Using the unnamed code with r2SCAN+rVV10, we calculated the density of states near the Fermi level and maximum atomic spin moment of 8 crystals that contain iron. Here are the numbers. For the structures, we relied on a prior relaxation with PBEsol. Unlike the other columns, the mean atomic mass is simply worked out from the formula.

```
crystal	structure	DOS within 0.2 eV of the Fermi level (states/eV per atom)	max. spin moment of an atom (μB)	mean atomic mass (u)
FeMoSi2	P2_1	0.55	1.8	51.99
MnFe4Ni5	P2/m	0.56	3.3	57.18
MnFe4Co5	P2/m	0.86	2.9	57.30
GaFe3	Cu3Au type	0.35	2.6	59.31
BiFeO3	cubic perovskite	0.39	3.1	62.56
GdFe5	P6/mmm	0.83	6.7	72.75
MnFe4Pd5	P2/m	0.58	3.9	81.04
MnFe4Pt5	P2/m	0.58	3.9	125.37
```

For the maximum atomic spin moment, the range runs from 1.8 μB for FeMoSi2 up to 6.7 μB for GdFe5. Crystals with a larger maximum atomic spin moment tend to have a higher mean atomic mass as well, though not in every case. For MnFe4Ni5 against GaFe3 it works the other way: the larger maximum atomic spin moment belongs to MnFe4Ni5 (3.3 μB against 2.6 μB), but the mean atomic mass of MnFe4Ni5 is lower (57.18 u against 59.31 u).